**Distance to the site's neighbours and change in volume per atom across a set of niobium-doped crystals that contain oxygen**

The table gives calculated values of the distance to the site's neighbours and change in volume per atom for 8 niobium-doped crystals that contain oxygen. The calculations were done in the unnamed plane-wave code with PBEsol.

| crystal | crystal structure | defect | mean distance to neighbours (Å) | change in volume (%) |
|---|---|---|---|---|
| Sr2HfTiO6 | I4/m | Nb-doped, cell of 40 atoms | 1.9982 | -0.5 |
| LaTa2AgO7 | I-4m2 | Nb-doped, cell of 44 atoms | 2.0008 | 0.0 |
| V2Mn2O7 | C2/m | Nb-doped, cell of 33 atoms | 1.8646 | 2.4 |
| Hf2WMoO10 | Cm | Nb-doped, cell of 28 atoms | 2.0038 | -0.5 |
| ZrTi3O8 | Pm | Nb-doped, cell of 24 atoms | 1.9328 | 3.0 |
| Ni3TeO6 | R3 | Nb-doped, cell of 40 atoms | 2.0057 | -1.0 |
| W3MoO12 | P4 | Nb-doped, cell of 32 atoms | 1.9198 | 4.2 |
| La2Ti2O7 | Cmc2_1 | Nb-doped, cell of 44 atoms | 1.9672 | 0.9 |

As a rough trend, the distance to the site's neighbours is smaller for crystals whose change in volume per atom is larger. Nb-doped LaTa2AgO7 and Nb-doped Sr2HfTiO6 go against this tendency. Nb-doped LaTa2AgO7 has the larger change in volume per atom of the two (0.0 % against -0.5 %), but its distance to the site's neighbours (2.0008 Å) is larger than that of Nb-doped Sr2HfTiO6 (1.9982 Å). Looking at the change in volume per atom, the two ends of the range are Nb-doped W3MoO12 with 4.2 % and Nb-doped Ni3TeO6 with -1.0 %.